The table lists substitution energy, distance to the site's neighbours and change in volume per atom for 6 vanadium-doped crystals that contain selenium, all calculated with r2SCAN+rVV10 in the unnamed code.

```
crystal     crystal structure                                                             defect  substitution energy (eV)  mean distance to neighbours (Å)  change in volume (%)
WMo2Te4Se2              P-6m2                                          V-doped, cell of 36 atoms                    -0.651                            2.525                  -0.3
W2SeS3                   P3m1  V-doped, +1% biaxial strain in the (0001) plane, cell of 24 atoms                    -0.349                            2.367                  -1.5
Cd2TeSe                 P-4m2                                          V-doped, cell of 32 atoms                     0.529                            2.633                  -0.9
InSe                 P6_3/mmc                                          V-doped, cell of 32 atoms                     3.771                            2.757                  -3.9
WMo3Te6Se2               P3m1                                          V-doped, cell of 36 atoms                    -0.202                            2.589                  -0.5
W2TeSe3                  Imm2                                          V-doped, cell of 24 atoms                    -0.482                            2.497                  -0.7
```

V-doped WMo2Te4Se2 has the largest change in volume per atom, at -0.3 %. V-doped InSe has the smallest, at -3.9 %. There is a general tendency here for a higher substitution energy to go with a smaller change in volume per atom. Compare V-doped Cd2TeSe with V-doped W2SeS3: V-doped Cd2TeSe has the higher substitution energy (0.529 eV against -0.349 eV) but the larger change in volume per atom (-0.9 % against -1.5 %).